Here we look at 7 point defects in crystals that contain titanium. For each one, the table gives the outward shift of the neighbours, defect formation energy and maximum shift of a host atom, calculated with SevenNet-0 using SevenNet.

| crystal | crystal structure | defect | mean outward shift of neighbours (Å) | defect formation energy (eV) | max. shift of a host atom (Å) |
|---|---|---|---|---|---|
| LiTi2BiO6 | Pmm2 | O vacancy (next to 2 Ti), cell of 29 atoms | 0.070 | 5.109 | 0.52 |
| TiSi2O6 | C222 | Si-on-Ti antisite, cell of 36 atoms | -0.170 | 1.063 | 0.24 |
| Ti2MnCo | Heusler | Ti-on-Mn antisite, cell of 32 atoms | 0.122 | 1.502 | 0.12 |
| TiAlRu2 | Heusler | Al-on-Ru antisite, cell of 32 atoms | 0.094 | 0.298 | 0.09 |
| Zr2Ti2Si3Ge | Pm | Si-on-Ge antisite, cell of 32 atoms | -0.024 | -0.262 | 0.05 |
| TiSiC2 | P3m1 | C-on-Si antisite (site 2 of 2), cell of 32 atoms | -0.258 | 4.613 | 0.27 |
| Ti2Pt2SiGe | P-4m2 | Pt-on-Ge antisite, −0.75% biaxial strain in the (001) plane, cell of 48 atoms | 0.168 | 0.409 | 0.17 |

As a general tendency, the defect formation energy is higher where the maximum shift of a host atom is larger. The Si-on-Ti antisite in TiSi2O6 and the Ti-on-Mn antisite in Ti2MnCo go against this. With 0.24 Å, the Si-on-Ti antisite in TiSi2O6 has the larger maximum shift of a host atom (for the Ti-on-Mn antisite in Ti2MnCo it is 0.12 Å), but the defect formation energy of the Si-on-Ti antisite in TiSi2O6, 1.063 eV, is lower than that of the Ti-on-Mn antisite in Ti2MnCo, 1.502 eV. Of all the crystals in the table, the O vacancy in LiTi2BiO6 has the largest maximum shift of a host atom, 0.52 Å, and the Si-on-Ge antisite in Zr2Ti2Si3Ge has the smallest, 0.05 Å. For these defect energies, the defects are neutral and the atoms are exchanged with the pure elements.